# Tabulated lattice parameter c, volume per atom and lattice parameter b of crystals of space group Cmm2 that contain nitrogen

For 8 crystals of space group Cmm2 that contain nitrogen, the lattice parameter c, volume per atom and lattice parameter b were calculated with PET-OMat-S in UPET. The results are given in the following table.

| crystal | c (Å) | volume per atom (Å³) | b (Å) |
|---|---|---|---|
| Ca3CdI2N2 | 7.23 | 29.36 | 8.1057 |
| Ca2MgCdI2N2 | 6.80 | 26.70 | 8.1201 |
| Ca2MgHgI2N2 | 6.79 | 26.94 | 8.1921 |
| CaMg2CdI2N2 | 6.74 | 25.42 | 8.0311 |
| Ca2MgZnI2N2 | 6.72 | 25.43 | 8.1602 |
| Mg3CdI2N2 | 6.33 | 22.96 | 7.7102 |
| Ti2Ta2CN | 6.23 | 13.34 | 7.2816 |
| AlGa3P2N2 | 4.99 | 15.73 | 7.1243 |

The lattice parameter c ranges from 4.99 Å for AlGa3P2N2 to 7.23 Å for Ca3CdI2N2. As a rule, though not without exceptions, the crystals with the larger volume per atom are also those with the larger lattice parameter c.

One exception is Ca2MgHgI2N2, compared with Ca2MgCdI2N2. Although the volume per atom of Ca2MgHgI2N2 is larger (26.94 Å³ against 26.70 Å³), its lattice parameter c (6.79 Å) is smaller than that of Ca2MgCdI2N2 (6.80 Å). Averaged over the 5 crystals that contain calcium, the lattice parameter c is 6.86 Å. For the others, the average is 5.85 Å. No monotonic trend in lattice parameter c is seen down the group in the series Ca2MgZnI2N2 6.72 Å, Ca2MgCdI2N2 6.80 Å, Ca2MgHgI2N2 6.79 Å.